## Table of density of states near the Fermi level and distance to the site's neighbours for point defects in crystals that contain nitrogen

Unnamed-code calculations at the PBEsol level provide the density of states near the Fermi level and distance to the site's neighbours listed here for 16 point defects in crystals that contain nitrogen.

<table>
<tr><th>crystal</th><th>crystal structure</th><th>defect</th><th>DOS within 0.4 eV of the Fermi level (states/eV per atom)</th><th>mean distance to neighbours (Å)</th></tr>
<tr><td>Ti7C3N4</td><td>R3m</td><td>8.33% S</td><td>0.3</td><td>2.342</td></tr>
<tr><td>Hf4Ti3N7</td><td>R-3m</td><td>14.3% O</td><td>0.4</td><td>2.248</td></tr>
<tr><td>Hf2Ti2NbN5</td><td>R3m</td><td>Ta-doped, cell of 40 atoms</td><td>0.4</td><td>2.177</td></tr>
<tr><td>Hf2Ti5N7</td><td>C2/m</td><td>14.3% C</td><td>0.4</td><td>2.136</td></tr>
<tr><td>WMoN2</td><td>Pmc2_1</td><td>Ti-doped, cell of 32 atoms</td><td>0.4</td><td>2.151</td></tr>
<tr><td>NbN</td><td>WC type</td><td>Pd-doped, cell of 36 atoms</td><td>0.2</td><td>2.372</td></tr>
<tr><td>Sc3InN2</td><td>P6_3/mmc</td><td>6.25% P</td><td>0.3</td><td>2.397</td></tr>
<tr><td>AlIn2AsN2</td><td>Pm</td><td>12.5% Se</td><td>0.1</td><td>2.547</td></tr>
<tr><td>Ti2CN</td><td>Pmmn</td><td>12.5% Pb</td><td>0.4</td><td>2.290</td></tr>
<tr><td>ZrN</td><td>rock salt</td><td>O-doped, cell of 54 atoms</td><td>0.3</td><td>2.349</td></tr>
<tr><td>Ti2N</td><td>I4_1/amd</td><td>C-doped, cell of 30 atoms</td><td>0.5</td><td>2.069</td></tr>
<tr><td>Sr3MnN3</td><td>P6_3/m</td><td>B-doped, cell of 28 atoms</td><td>0.4</td><td>1.798</td></tr>
<tr><td>Zr2CN</td><td>P4/mmm</td><td>S-doped, cell of 32 atoms</td><td>0.3</td><td>2.475</td></tr>
<tr><td>HfTi4N5</td><td>R-3m</td><td>6.67% C</td><td>0.4</td><td>2.107</td></tr>
<tr><td>MoN</td><td>P6_3mc</td><td>12.5% O</td><td>0.4</td><td>2.216</td></tr>
<tr><td>VWN2</td><td>Imm2</td><td>Ni-doped, cell of 32 atoms</td><td>0.4</td><td>2.204</td></tr>
</table>

As a rule, a higher density of states near the Fermi level goes with a smaller distance to the site's neighbours in this table, though not in every case. Against the tendency, S-doped Zr2CN has a higher density of states near the Fermi level than Pd-doped NbN (0.3 states/eV per atom against 0.2 states/eV per atom) and still a distance to the site's neighbours that is larger, 2.475 Å against 2.372 Å.